This table gives calculated density, formation energy and mean nearest-neighbour distance for 9 crystals of three elements. The calculations used PBEsol+SOC and were run in the unnamed code. The mean atomic mass is set by the formula alone, not by the calculations.

```
crystal     structure  density (g/cm³)  formation energy (eV/atom)  mean atomic mass (u)  mean nearest-neighbour distance (Å)
MgHgBi   half-Heusler             8.62                       −0.06                 144.6                               3.0055
CuSbTe2          R-3m             7.44                       −0.01                 110.1                               2.8399
GaAuTe2         I-42d             7.36                       −0.16                 130.5                               2.6652
InAuTe2         I-42d             7.24                       −0.16                 141.7                               2.7338
AlAuTe2         I-42d             6.77                       −0.21                 119.8                               2.6581
CuSbS2           R-3m             5.72                       −0.15                  62.4                               2.5741
GaInAs2         P-4m2             5.48                       −0.24                  83.6                               2.5117
MgSnSe3           R-3             5.19                       −0.65                  76.0                               2.6560
AgGaS2          I-42d             4.79                       −0.53                  60.4                               2.3416
```

The mean nearest-neighbour distance mostly goes up with the density. GaAuTe2 and InAuTe2 go against this. GaAuTe2 has the higher density (7.36 g/cm³ against 7.24 g/cm³), yet its mean nearest-neighbour distance is smaller (2.6652 Å against 2.7338 Å). The range of density runs from 4.79 g/cm³ for AgGaS2 up to 8.62 g/cm³ for MgHgBi.